# A table of distance to the site's neighbours and maximum gap near the Fermi level for point defects in crystals that contain sulfur

The table lists the distance to the site's neighbours and maximum gap near the Fermi level of 16 point defects in crystals that contain sulfur. All values were calculated with rev-vdW-DF2 in Quantum ESPRESSO 7.5.

| crystal | crystal structure | defect | mean distance to neighbours (Å) | max. gap near the Fermi level (eV) |
|---|---|---|---|---|
| ZrHfS4 | C2/m | 16.7% Bi | 2.768 | 0.91 |
| WMoS4 | Pmma | P-doped, cell of 24 atoms | 2.424 | 0.52 |
| WMoSeS3 | P3m1 | Nb-doped, cell of 24 atoms | 2.455 | 0.59 |
| Ge4Se3S | Pm | 6.25% Sb | 2.670 | 0.52 |
| GeS | Pnma | 12.5% In | 2.692 | 0.27 |
| Mo2Te2SeS | P3m1 | Ta-doped, cell of 24 atoms | 2.618 | 0.23 |
| WMoSe2S2 | P3m1 | Ta-doped, cell of 24 atoms | 2.506 | 0.50 |
| SnS | Pnma | 25% Ga | 2.438 | 0.22 |
| MoS2 | P6_3/mmc | 6.25% Cl | 2.519 | 0.56 |
| Se5S | P1 | 10% Sb | 2.704 | 0.34 |
| NbInTl4S6 | Cm | 16.7% P | 2.407 | 0.35 |
| Hf3SeS5 | P3m1 | Zr-doped, cell of 36 atoms | 2.620 | 0.51 |
| Ga2In2Te3S | P3m1 | Cd-doped, cell of 32 atoms | 2.805 | 0.27 |
| WMoTe3S | P3m1 | Se-doped, cell of 24 atoms | 2.537 | 0.39 |
| Ge8Se7S | Pm | 14.3% Br | 2.935 | 0.36 |
| WMoTe2S2 | P-6m2 | 12.5% I | 2.740 | 0.24 |

The distance to the site's neighbours is largest for Ge8Se7S with 14.3% Br (2.935 Å) and smallest for NbInTl4S6 with 16.7% P (2.407 Å). The distance to the site's neighbours and the maximum gap near the Fermi level show no clear relation in this table. P-doped WMoS4 and SnS with 25% Ga have nearly the same distance to the site's neighbours (2.424 Å and 2.438 Å) but clearly different maximum gap near the Fermi level (0.52 eV and 0.22 eV).